Calculated mean nearest-neighbour distance and surface energy of 11 films with (11-20) faces. Method r2SCAN+SOC, program unnamed.

| crystal | crystal structure | film | mean nearest-neighbour distance (Å) | surface energy (J/m²) |
|---|---|---|---|---|
| AgPtBi2(11-20) | P-3m1 | 8.9 Å | 2.781 | 0.64 |
| SrAlGe(11-20) | P-6m2 | 10.7 Å | 2.775 | 0.86 |
| BaPdAs(11-20) | P-6m2 | 10.8 Å | 2.750 | 0.86 |
| BaAgP(11-20) | P6_3/mmc | 6.6 Å | 2.729 | 0.87 |
| Mg2PtSn(11-20) | P6_3/mmc | 11.5 Å | 2.684 | 0.89 |
| Zr2S(11-20) | CdI2 type | 10.6 Å | 2.547 | 1.76 |
| V6Mo(11-20) | R-3 | 5.6 Å | 2.455 | 3.16 |
| MoP(11-20) | WC type | 4.9 Å | 2.397 | 2.34 |
| Ga4BSb2As3(11-20) | R3m | 8.0 Å | 2.386 | 0.61 |
| KYF4(11-20) | R-3m | 4.0 Å | 2.217 | 0.37 |
| Si6GeC(11-20) | R3m | 7.4 Å | 2.162 | 1.36 |

The largest mean nearest-neighbour distance belongs to AgPtBi2(11-20) at 2.781 Å, the smallest mean nearest-neighbour distance to Si6GeC(11-20) at 2.162 Å. Here, knowing surface energy says little about mean nearest-neighbour distance.